# Crystals of space group P6_3/mmc and their calculated maximum atomic spin moment and density of states near the Fermi level

The following table gives calculated values of maximum atomic spin moment and density of states near the Fermi level for 7 crystals of space group P6_3/mmc. The calculations were carried out in SIESTA at the LDA level. The crystal structures were taken from an earlier relaxation with PBE. The column giving the mean atomic mass is determined by the formula of each crystal rather than by the calculations.

```
crystal  mean atomic mass (u)  max. spin moment of an atom (μB)  DOS within 0.2 eV of the Fermi level (states/eV per atom)
Co3Mo                   68.19                               0.2                                                        1.0
Co                      58.93                               1.6                                                        1.0
SrVS3                   46.95                               0.7                                                        0.7
VPbS3                   70.86                               0.4                                                        0.7
BaVS3                   56.89                               0.8                                                        0.7
MnAlNi                  46.87                               2.9                                                        0.7
CrSi                    40.04                               1.9                                                        0.7
```

The maximum atomic spin moment spans a range from 0.2 μB for Co3Mo up to 2.9 μB for MnAlNi. A general tendency emerges from the data, in that a lower mean atomic mass is usually found in crystals with a larger maximum atomic spin moment. One pair that departs from this trend is Co and SrVS3. Although the maximum atomic spin moment of Co is larger (1.6 μB compared with 0.7 μB), its mean atomic mass of 58.93 u is higher than the 46.95 u found for SrVS3. Averaged over the 3 crystals that contain sulfur, the maximum atomic spin moment comes to 0.6 μB, compared with 1.6 μB for the others.